The values in the table are computed ones: the maximum zone-centre phonon frequency without LO shift and lattice parameter a of 6 crystals of the ReO3 type, from rev-vdW-DF2 runs in CP2K.

| crystal | max. phonon at Γ, no LO shift (cm⁻¹) | a (Å) |
|---|---|---|
| WS3 | 375.6 | 4.67 |
| Cu3As | 316.3 | 4.62 |
| Cu3P | 423.1 | 4.40 |
| Au3N | 440.8 | 4.30 |
| Li3N | 669.6 | 3.89 |
| WO3 | 582.2 | 3.80 |

A lower maximum zone-centre phonon frequency without LO shift is usually found in the crystals with a larger lattice parameter a, although not in every case. The tendency does not hold for WS3 and Cu3As. The lattice parameter a of WS3 is larger, 4.67 Å compared with 4.62 Å, but its maximum zone-centre phonon frequency without LO shift, 375.6 cm⁻¹, is higher than that of Cu3As, 316.3 cm⁻¹. Among these crystals, Cu3As has the lowest maximum zone-centre phonon frequency without LO shift, 316.3 cm⁻¹, while Li3N has the highest maximum zone-centre phonon frequency without LO shift, 669.6 cm⁻¹.